**Longitudinal speed of sound, shear modulus and maximum zone-centre phonon frequency without LO shift for crystals of three elements**

Each row holds one of 13 crystals of three elements. The columns give the longitudinal speed of sound, shear modulus and maximum zone-centre phonon frequency without LO shift, calculated with PET-OMat-S in UPET.

```
crystal            longitudinal speed of sound (km/s)  shear modulus (GPa)  max. phonon at Γ, no LO shift (cm⁻¹)
NaCdSb (P4/nmm)                                 2.701                    9                                   139
Al3InCu2 (Fmm2)                                 4.487                   21                                   273
ScAuP (P-62m)                                   3.960                   22                                   273
YCoGe5 (P4/mmm)                                 4.157                   26                                   220
GaIn2As3 (I-4m2)                                4.103                   28                                   229
CoCu2Ag (P-6m2)                                 4.531                   42                                   251
Fe4Co3Ni (I4/mmm)                               5.220                   44                                   273
Ni2CuMo (P-6m2)                                 5.127                   46                                   274
TiInO3 (R3c)                                    5.621                   50                                   613
NiWSi4 (C2/m)                                   5.949                   60                                   398
Hg2Re2O7 (Fd-3m)                                5.280                   84                                   639
RuMoSi (P-62m)                                  6.562                  103                                   434
Hf2W3Si10 (C2/m)                                5.917                  108                                   377
```

The maximum zone-centre phonon frequency without LO shift mostly rises with the longitudinal speed of sound. Crystals with a higher longitudinal speed of sound usually show a higher maximum zone-centre phonon frequency without LO shift. NiWSi4 and Hg2Re2O7 form an exception. The longitudinal speed of sound of NiWSi4 is 5.949 km/s, against 5.280 km/s for Hg2Re2O7. The maximum zone-centre phonon frequency without LO shift of NiWSi4 is 398 cm⁻¹, which is lower than the 639 cm⁻¹ of Hg2Re2O7.

YCoGe5 is a further exception. Its longitudinal speed of sound is higher than that of ScAuP, at 4.157 km/s against 3.960 km/s. Its maximum zone-centre phonon frequency without LO shift is nevertheless lower, at 220 cm⁻¹ against 273 cm⁻¹. The longitudinal speed of sound is almost equal for Fe4Co3Ni (5.220 km/s) and Hg2Re2O7 (5.280 km/s). The maximum zone-centre phonon frequency without LO shift is 273 cm⁻¹ for Fe4Co3Ni and 639 cm⁻¹ for Hg2Re2O7.